**Band gaps in crystals that contain phosphorus**

This table gives calculated band gaps of 8 crystals that contain phosphorus. The calculations were done with HSE06 in the unnamed plane-wave code. Before these calculations, the structures were relaxed with rVV10. Mean atomic masses are taken from the formulas, not from the calculations.

```
crystal,structure,band gap (eV),mean atomic mass (u)
BP,P6_3/mmc,0.395,20.9
BP,Fmm2,0.587,20.9
NiPS4,C2/m,0.000,36.3
CrPS3,C2/m,0.000,35.8
AlB3P4,Amm2,1.072,22.9
InBP2,P-6m2,0.000,46.9
PbP,C2/m,0.000,119.1
B2PN,Imm2,0.435,16.7
```

In general, the band gap decreases as the mean atomic mass increases, though not in every case. Compare AlB3P4 and B2PN. With 22.9 u, the mean atomic mass of AlB3P4 is higher than the 16.7 u of B2PN, yet its band gap, 1.072 eV, is larger than 0.435 eV. The 5 crystals that contain boron have a mean band gap of 0.498 eV, the others one of 0.000 eV.